### Minimum direct gaps across crystals of space group P3m1

The table lists the minimum direct gaps of 11 crystals of space group P3m1, calculated with r2SCAN+rVV10 in VASP 6.6.1. A prior PBEsol relaxation fixes the structures used here. The mean atomic mass does not come from the calculations. It follows directly from the formula.

```
crystal	mean atomic mass (u)	minimum direct gap (eV)
ZnCdTe2	108.25	1.31
Cd4TeSeS2	90.04	0.32
GaAlAs2	61.64	1.25
AlIn3N4	53.43	0.58
SrAlGeH	47.06	1.61
Si5Ge3	44.79	0.87
YAlN2	35.98	2.80
Sc2CS	33.50	1.53
Mg4SiGeO8	23.28	4.65
TiSi3C4	22.52	1.70
AlBN2	16.45	5.59
```

Crystals with a larger minimum direct gap mostly have a lower mean atomic mass. One exception is ZnCdTe2 compared with AlIn3N4. Its minimum direct gap is larger (1.31 eV against 0.58 eV), while its mean atomic mass is higher (108.25 u against 53.43 u). At 5.59 eV, the minimum direct gap of AlBN2 is the largest in the set. Cd4TeSeS2 has the smallest, 0.32 eV.